The table lists the ionisation energy, effective hole mass and electron affinity of 6 sheets that contain tin, calculated with LDA in SIESTA.

```json
[
  {"crystal": "ZrSn2S6", "form": "2 layers", "ionisation energy (eV)": 6.7, "hole mass (mₑ)": 1.0, "electron affinity (eV)": 6.007},
  {"crystal": "TiSn2S6", "form": "single layer", "ionisation energy (eV)": 6.4, "hole mass (mₑ)": 0.3, "electron affinity (eV)": 5.989},
  {"crystal": "SnS2", "form": "single layer", "ionisation energy (eV)": 6.8, "hole mass (mₑ)": 0.4, "electron affinity (eV)": 5.414},
  {"crystal": "PtSnSe2S2", "form": "3 layers", "ionisation energy (eV)": 5.6, "hole mass (mₑ)": 0.5, "electron affinity (eV)": 5.061},
  {"crystal": "GeSnBi4Te8", "form": "2 layers", "ionisation energy (eV)": 5.1, "hole mass (mₑ)": 0.2, "electron affinity (eV)": 4.545},
  {"crystal": "HfSnO3", "form": "2 layers", "ionisation energy (eV)": 5.0, "hole mass (mₑ)": 0.7, "electron affinity (eV)": 2.690}
]
```

No trend linking electron affinity to effective hole mass is evident in the data.